Crystals of space group R3m: maximum zone-centre phonon frequency without LO shift, density of states near the Fermi level, formation energy and mean nearest-neighbour distance

For 10 crystals of space group R3m, we collect here the maximum zone-centre phonon frequency without LO shift, density of states near the Fermi level, formation energy and mean nearest-neighbour distance as obtained from PBE calculations carried out in the unnamed code.

```
crystal	max. phonon at Γ, no LO shift (cm⁻¹)	DOS within 0.2 eV of the Fermi level (states/eV per atom)	formation energy (eV/atom)	mean nearest-neighbour distance (Å)
YSc3BN5	690.6	0.01	-1.0524	2.1930
Ga2SbP	328.6	0.05	-0.2147	2.4653
GaInBiP	303.6	0.07	-0.1021	2.5380
Ga2CO	645.0	0.13	-0.4530	1.9858
In2CO	526.1	0.21	-0.0593	2.2059
SiPb3	250.2	0.30	0.3885	2.8030
Mg2Sn2As3	217.5	0.32	-0.2119	2.7456
LiZrS2	335.8	0.38	-1.5313	2.6158
TiTaSiC	655.9	0.61	-0.5953	2.2903
Zr2Hf2N3	536.5	0.65	-1.4577	2.2643
```

In most cases, a crystal with a higher maximum zone-centre phonon frequency without LO shift than another has a smaller mean nearest-neighbour distance. Among the departures from this tendency is TiTaSiC. Its maximum zone-centre phonon frequency without LO shift of 655.9 cm⁻¹ exceeds the 526.1 cm⁻¹ of In2CO, whereas its mean nearest-neighbour distance (2.2903 Å) is larger than the 2.2059 Å found for In2CO.